Computed defect formation energy and gap between filled and empty levels of point defects in crystals that contain silicon

Calculations with PBE in VASP 6.6.1 gave the defect formation energy and gap between filled and empty levels shown here. The table contains 10 point defects in crystals that contain silicon.

| crystal | crystal structure | defect | defect formation energy (eV) | gap between filled and empty levels (eV) |
|---|---|---|---|---|
| SiC | wurtzite | C-on-Si antisite, cell of 36 atoms | 4.101 | 2.24 |
| Si3Sn | P-4m2 | Si-on-Sn antisite, cell of 32 atoms | 0.164 | 0.27 |
| Si4Ge5Sn2C | Cm | Sn interstitial, cell of 25 atoms | 2.352 | 0.08 |
| SiGe7 | P-42m | Ge-on-Si antisite, −1.5% biaxial strain in the (001) plane, cell of 32 atoms | 0.068 | 0.02 |
| Si4GeSnN8 | Pm | N vacancy (site 1 of 8), cell of 27 atoms | 1.889 | 0.02 |
| Si9Ge5 | Cm | Ge vacancy (site 1 of 5), cell of 27 atoms | 3.430 | 0.00 |
| Si2GeSn | Cm | Si-on-Sn antisite (site 2 of 3), cell of 36 atoms | -0.113 | 0.00 |
| CoIrSi2 | P2_1 | Si-on-Co antisite, cell of 32 atoms | 3.528 | 0.00 |
| SiO2 | P3_121 | Li interstitial, cell of 28 atoms | 1.346 | 0.00 |
| Si5Ge | P2/m | H interstitial, cell of 25 atoms | 1.408 | 0.00 |

These data show no clear dependence of the defect formation energy on the gap between filled and empty levels. The highest defect formation energy in the table belongs to the C-on-Si antisite in SiC, at 4.101 eV. The lowest belongs to the Si-on-Sn antisite in Si2GeSn, at -0.113 eV. All defects are neutral. Their energies refer to atoms exchanged with the pure elements.